# Change in volume per atom, distance to the site's neighbours and substitution energy in point defects in crystals that contain lithium, calculated values

The change in volume per atom, distance to the site's neighbours and substitution energy shown for these 11 point defects in crystals that contain lithium come from SevenNet-l3i5 calculations run in SevenNet 0.13.0.

| crystal | crystal structure | defect | change in volume (%) | mean distance to neighbours (Å) | substitution energy (eV) |
|---|---|---|---|---|---|
| Li2InNi | F-43m | Au-doped, cell of 32 atoms | 0.69 | 2.71 | −0.5 |
| LiNbO2 | P6_3/mmc | Br-doped, cell of 32 atoms | 35.67 | 3.03 | 5.3 |
| LiCl | rock salt | Zn-doped, cell of 54 atoms | −0.85 | 2.50 | 2.1 |
| Li2CdPb | Heusler | Al-doped, cell of 32 atoms | −0.74 | 2.96 | 0.5 |
| SrLiTiH6 | F-43m | Pt-doped, cell of 36 atoms | −1.57 | 1.66 | −1.6 |
| LiTiO2 | I4_1/amd | Hf-doped, cell of 32 atoms | 2.91 | 2.09 | −0.4 |
| LiZnN | half-Heusler | Mg-doped, cell of 48 atoms | 1.41 | 2.14 | 0.1 |
| LiO | P6_3/mmc | F-doped, cell of 32 atoms | 3.81 | 1.96 | −2.1 |
| LiGa2Pd | Heusler | Cu-doped, cell of 32 atoms | −0.25 | 2.67 | 1.4 |
| LiAsO3 | R-3 | F-doped, cell of 40 atoms | 1.36 | 2.10 | −0.7 |
| Li2PtSb | F-43m | Bi-doped, cell of 32 atoms | 0.91 | 2.85 | 0.5 |

- The substitution energy ranges from −2.1 eV for F-doped LiO to 5.3 eV for Br-doped LiNbO2.
- Crystals with a larger distance to the site's neighbours tend to have a higher substitution energy, though not in every case.
- Al-doped Li2CdPb has a larger distance to the site's neighbours than Zn-doped LiCl (2.96 Å against 2.50 Å). Its substitution energy, at 0.5 eV, is nevertheless lower than the 2.1 eV of Zn-doped LiCl.
- The tendency also fails for Au-doped Li2InNi compared with Mg-doped LiZnN. Although Au-doped Li2InNi has a larger distance to the site's neighbours, 2.71 Å against 2.14 Å, its substitution energy is lower: −0.5 eV against 0.1 eV.

Energies are for neutral defects and refer to the pure elements as the source and sink of atoms.